Computed elastic constant C11 and mean nearest-neighbour distance across crystals that contain zinc

This table collects 12 crystals that contain zinc. Their elastic constant C11 and mean nearest-neighbour distance were calculated with UPET at the PET-MAD-S 1.6 level.

| crystal | structure | C11 (GPa) | mean nearest-neighbour distance (Å) |
|---|---|---|---|
| ZnSnO3 | R-3 | 311.12 | 2.03 |
| ZnO | rock salt | 248.94 | 2.13 |
| Zn2C | P4_2/mnm | 169.72 | 2.03 |
| ZnAl4Pd | R-3m | 163.44 | 2.53 |
| Zn3O4 | Fd-3m | 157.91 | 1.97 |
| Mg3ZnSe4 | R-3m | 122.32 | 2.71 |
| ZnCu2SiS4 | I-4 | 106.12 | 2.21 |
| Mg2Zn3CdTe6 | P3m1 | 67.54 | 2.70 |
| ZnPbSe2 | P3m1 | 60.46 | 2.59 |
| Zn5Sn7 | I4mm | 54.43 | 2.74 |
| LiZn | CsCl type | 34.03 | 2.65 |
| Rb4ZnP2 | R-3m | 25.61 | 2.92 |

At the upper end of the mean nearest-neighbour distance range is Rb4ZnP2, with 2.92 Å. At the lower end is Zn3O4, with 1.97 Å. On the whole, mean nearest-neighbour distance and elastic constant C11 move in opposite directions here: a larger mean nearest-neighbour distance usually comes with a lower elastic constant C11. An example that goes the other way: the mean nearest-neighbour distance of ZnO (2.13 Å) is larger than that of Zn3O4 (1.97 Å), and still ZnO has a higher elastic constant C11, 248.94 GPa compared with 157.91 GPa.